## Calculated formation energy and mean nearest-neighbour distance of crystals that contain tungsten

Below are 12 crystals that contain tungsten with their formation energy and mean nearest-neighbour distance. The values come from calculations with r2SCAN, run in VASP.

| crystal | formation energy (eV/atom) | mean nearest-neighbour distance (Å) |
|---|---|---|
| AlIn5WO12 (P1) | −2.123 | 1.973 |
| Ba2CaWO6 (I4/m) | −3.100 | 2.145 |
| TaW5N6 (Pm) | −0.361 | 2.181 |
| W5Mo2C7 (Cm) | −0.214 | 2.198 |
| Hf2WMoN4 (C2/m) | −0.959 | 2.217 |
| Pt2WSnS8 (C2/m) | −0.415 | 2.421 |
| WSe2 (P4_2/mnm) | −0.118 | 2.500 |
| WAs2 (C2/m) | −0.073 | 2.544 |
| K2WBr3Cl3 (Fmm2) | −1.394 | 2.676 |
| WMo (R-3m) | 0.433 | 2.715 |
| PtW2Ge5 (P4/mmm) | 0.593 | 2.744 |
| Ta2W2Mo (Cm) | −0.090 | 2.755 |

The formation energy is highest for PtW2Ge5 (0.593 eV/atom) and lowest for Ba2CaWO6 (−3.100 eV/atom). Crystals with a larger mean nearest-neighbour distance mostly have a higher formation energy too. Compare K2WBr3Cl3 and W5Mo2C7. The mean nearest-neighbour distance is larger for K2WBr3Cl3 (2.676 Å) than for W5Mo2C7 (2.198 Å). The formation energy is lower for K2WBr3Cl3 (−1.394 eV/atom) than for W5Mo2C7 (−0.214 eV/atom).